A table of minimum direct gaps for crystals that contain lithium

In this example, GPAW 26.7.0 and HSE06@PBE were used to calculate the minimum direct gaps for 12 crystals that contain lithium, and the results are collected in the table below. As a preparation step, all crystal structures were relaxed with PBE+D3(BJ). Strictly speaking, the mean atomic mass is not a result of these calculations but a value that follows from the formula.

| crystal | structure | minimum direct gap (eV) | mean atomic mass (u) |
|---|---|---|---|
| LiAsI4 | C2/m | 2.32 | 98.24 |
| LiAgAu2Br8 | P-1 | 1.77 | 95.67 |
| LiBiBr4 | C2/m | 3.48 | 89.26 |
| NaLiNb2Br12 | Pc | 2.83 | 73.41 |
| LiInPI | R3m | 1.61 | 69.91 |
| LiInPBr | R3m | 2.03 | 58.16 |
| Li4I3Cl | P3m1 | 5.29 | 55.49 |
| LiGaCl4 | C2/m | 4.50 | 36.41 |
| LiAsNF | R3m | 3.53 | 28.72 |
| LiAsO2 | P3m1 | 3.11 | 28.46 |
| LiH2N | P-42_1m | 5.36 | 5.74 |
| LiH2N | I-4 | 5.20 | 5.74 |

One trend stands out: when the minimum direct gap is larger, the mean atomic mass is in most cases lower. Exceptions do occur, such as LiAsI4 compared with LiInPI. With 2.32 eV against 1.61 eV, LiAsI4 has the larger minimum direct gap, but its mean atomic mass (98.24 u) is higher than that of LiInPI (69.91 u).